# Table of formation energy and mean nearest-neighbour distance for crystals that contain selenium

This table covers 14 crystals that contain selenium. Their formation energy and mean nearest-neighbour distance were calculated with r2SCAN using GPAW.

| crystal | formation energy (eV/atom) | mean nearest-neighbour distance (Å) |
|---|---|---|
| Cu4As2Se (P-6m2) | 0.229 | 2.334 |
| SiSe2 (rutile) | -0.102 | 2.388 |
| Pd4Se (P-42_1c) | -0.166 | 2.477 |
| Zn4Te3Se (P-43m) | -0.626 | 2.546 |
| Al2GaIn5Se8 (C2) | -0.670 | 2.586 |
| Cd4HgSe5 (P3m1) | -0.658 | 2.658 |
| LiAgSe (half-Heusler) | -0.631 | 2.682 |
| PdBiSe (P2_13) | -0.404 | 2.685 |
| GaIn3Te2Se2 (C2) | -0.469 | 2.709 |
| Ge8Se5S3 (C2/m) | -0.147 | 2.738 |
| MgHg4Te4Se (I-4) | -0.394 | 2.748 |
| Ge2SeS (P4/mmm) | -0.143 | 2.751 |
| BiP3Te4Se2 (Imm2) | 0.227 | 2.786 |
| Mg3CdTe2Se2 (Pmmm) | -0.989 | 2.864 |

In this set the formation energy is highest for Cu4As2Se (0.229 eV/atom) and lowest for Mg3CdTe2Se2 (-0.989 eV/atom). Across these crystals, mean nearest-neighbour distances and formation energies vary without evident connection.